### Point defects in crystals that contain oxygen and their calculated maximum atomic spin moment and gap between filled and empty levels

The following table summarizes the maximum atomic spin moment and gap between filled and empty levels of 6 point defects in crystals that contain oxygen, as calculated with Quantum ESPRESSO at the PBE level.

```
crystal    crystal structure                        defect  max. spin moment of an atom (μB)  gap between filled and empty levels (eV)
Al2GaInO6                 R3                       8.33% N                             0.571                                       0.7
NaCoO2                  R-3m  Co vacancy, cell of 27 atoms                             0.351                                       0.3
HfTiO4                 I-4m2  Ti vacancy, cell of 29 atoms                             0.391                                       0.1
CdSnO3                   R32    Al-doped, cell of 30 atoms                             0.144                                       0.0
HfGeO4                I4_1/a    Al-doped, cell of 24 atoms                             0.105                                       0.0
Li2TaNbO6                 R3    Pb-doped, cell of 40 atoms                             0.124                                       0.0
```

In most cases, the maximum atomic spin moment is larger where the gap between filled and empty levels is larger. An exception is found for the Co vacancy in NaCoO2 and the Ti vacancy in HfTiO4. The gap between filled and empty levels of the Co vacancy in NaCoO2 is larger (0.3 eV against 0.1 eV), yet its maximum atomic spin moment is smaller (0.351 μB against 0.391 μB).